The table below lists the formation energy, Fermi velocity and volume per atom of 9 crystals of space group P4/mmm, which we calculate with LDA in VASP 6.6.1.

| crystal | formation energy (eV/atom) | mean Fermi velocity (×10⁵ m/s) | volume per atom (Å³) |
|---|---|---|---|
| ZrTa2Fe | -0.04 | 3.31 | 16.4 |
| HfZn2Al | -0.36 | 6.81 | 15.4 |
| HfZn2Ga | -0.40 | 7.23 | 15.2 |
| CoNiSn2 | 0.00 | 3.85 | 14.8 |
| Al2RhRu | -0.92 | 5.93 | 12.9 |
| NiMo | -0.02 | 3.93 | 12.5 |
| Ga2NiRu | -0.40 | 5.50 | 12.3 |
| AlCo2Ag | 0.01 | 2.02 | 12.2 |
| TiAlC2 | -0.10 | 4.26 | 9.6 |

AlCo2Ag shows the highest formation energy in the table, at 0.01 eV/atom, while Al2RhRu has the lowest, at -0.92 eV/atom. Most crystals that have a higher formation energy show a lower Fermi velocity. One departure is seen for HfZn2Al, whose formation energy of -0.36 eV/atom is higher than the -0.40 eV/atom of Ga2NiRu, while its Fermi velocity of 6.81 ×10⁵ m/s is higher than the 5.50 ×10⁵ m/s of Ga2NiRu.